**Density of states near the Fermi level, mean nearest-neighbour distance and work function of films with (11-20) faces**

The table lists the density of states near the Fermi level, mean nearest-neighbour distance and work function of 17 films with (11-20) faces, as calculated with PBE in CP2K 2026.2.

```
crystal             crystal structure                     film  DOS within 0.2 eV of the Fermi level (states/eV per atom)  mean nearest-neighbour distance (Å)  work function (eV)
TlPb(11-20)                         –  10 Å, Pb at the surface                                                        0.5                                3.368               3.563
In2Bi3(11-20)                       –  12 Å, In at the surface                                                        0.6                                3.093               3.732
SrAlGe(11-20)                   P-6m2                    4.3 Å                                                        1.0                                2.762               3.442
IrRu(11-20)                   WC type                    5.5 Å                                                        1.7                                2.579               4.696
NiTe(11-20)                         –   8 Å, Te at the surface                                                        0.8                                2.557               4.648
Ta10Si2C3S5(11-20)                  –   8 Å, Si at the surface                                                        0.5                                2.278               4.670
Ni2SeS(11-20)                   P-6m2                    3.6 Å                                                        1.1                                2.260               4.887
TaN(11-20)                          –   9 Å, Ta at the surface                                                        0.5                                2.155               4.472
Ta2MoN3(11-20)                      –   9 Å, Mo at the surface                                                        0.5                                2.151               4.466
Ta2WN3(11-20)                       –    9 Å, W at the surface                                                        0.5                                2.143               4.732
TaNbC(11-20)                     P3m1                    7.8 Å                                                        0.6                                2.123               3.498
Hf3Ta2W5C5(11-20)                   –   8 Å, Ta at the surface                                                        0.6                                2.111               3.823
WN(11-20)                     WC type                    4.3 Å                                                        0.7                                2.103               4.376
MoC(11-20)                    WC type                    5.8 Å                                                        0.6                                2.099               4.288
TaNbC2(11-20)                   P-6m2                    7.4 Å                                                        0.5                                2.082               4.114
TiMoN2(11-20)                   P-6m2                    8.7 Å                                                        0.7                                2.060               3.981
TiNbC(11-20)                     P3m1                    4.6 Å                                                        0.7                                2.055               3.374
```

The mean nearest-neighbour distance of TlPb(11-20), 3.368 Å, is the largest value in the table. At the other end, 2.055 Å is obtained for TiNbC(11-20). In this table, mean nearest-neighbour distance and work function do not appear to be related in any clear way. A nearly equal mean nearest-neighbour distance (2.151 Å and 2.123 Å) does not imply a similar work function, as is seen for Ta2MoN3(11-20) and TaNbC(11-20), with 4.466 eV and 3.498 eV.